The following table gathers 6 crystals of two elements. For each of them, the longitudinal speed of sound, mean nearest-neighbour distance and density were obtained by calculation with PBEsol+D3(BJ) in Quantum ESPRESSO 7.5.

| crystal | longitudinal speed of sound (km/s) | mean nearest-neighbour distance (Å) | density (g/cm³) |
|---|---|---|---|
| AgI (rock salt) | 3.2 | 2.94 | 7.642 |
| AgBr (rock salt) | 3.3 | 2.80 | 7.127 |
| InN (zinc blende) | 5.5 | 2.14 | 7.097 |
| GaN (zinc blende) | 7.4 | 1.94 | 6.207 |
| AlN (zinc blende) | 10.6 | 1.89 | 3.297 |
| BN (zinc blende) | 16.1 | 1.56 | 3.550 |

Ranking the crystals by longitudinal speed of sound gives the ranking by mean nearest-neighbour distance turned upside down, entry for entry.